## Surface energy, minimum direct gap, electron affinity and ionisation energy for a set of films with (110) faces

This table lists 9 films with (110) faces with their surface energy, minimum direct gap, electron affinity and ionisation energy. All values were calculated with r2SCAN in VASP.

| crystal | crystal structure | film | surface energy (J/m²) | minimum direct gap (eV) | electron affinity (eV) | ionisation energy (eV) |
|---|---|---|---|---|---|---|
| MgO(110) | zinc blende | 11.4 Å | 1.54 | 3.74 | 2.209 | 5.736 |
| MgZnO2(110) | P4/mmm | 12.7 Å | 0.95 | 3.41 | 2.686 | 4.612 |
| Mg2SeS(110) | P4/mmm | 10.6 Å | 0.40 | 3.08 | 2.667 | 5.749 |
| BaSe(110) | rock salt | 9.3 Å | 0.65 | 2.49 | 1.770 | 4.092 |
| BSbO4(110) | I4_1/amd | 6.7 Å | 1.41 | 2.02 | 6.434 | 8.457 |
| InAgS2(110) | I-42d | 8.4 Å | 0.44 | 1.61 | 4.484 | 6.091 |
| GaCuSe2(110) | I-42d | 5.9 Å | 0.41 | 1.17 | 4.613 | 5.510 |
| CdSnAs2(110) | I-42d | 6.5 Å | 0.59 | 0.80 | 4.650 | 5.205 |
| Ag2O3(110) | Fdd2 | 16.2 Å | 1.56 | 0.22 | 6.151 | 6.371 |

The largest minimum direct gap in the table belongs to MgO(110), at 3.74 eV, and the smallest to Ag2O3(110), at 0.22 eV. A larger minimum direct gap usually comes with a smaller electron affinity in this table, with some exceptions.

For MgZnO2(110) and BaSe(110) the tendency is reversed: minimum direct gap 3.41 eV against 2.49 eV, electron affinity 2.686 eV against 1.770 eV, so MgZnO2(110) has the larger minimum direct gap but the larger electron affinity. BSbO4(110) and GaCuSe2(110) form a further exception. The minimum direct gap of BSbO4(110), 2.02 eV, is larger than the 1.17 eV of GaCuSe2(110), whereas the electron affinity of BSbO4(110), 6.434 eV, is larger than the 4.613 eV of GaCuSe2(110). Of the entries, 3 contain magnesium. Their mean minimum direct gap is 3.41 eV, while the remaining crystals average 1.39 eV.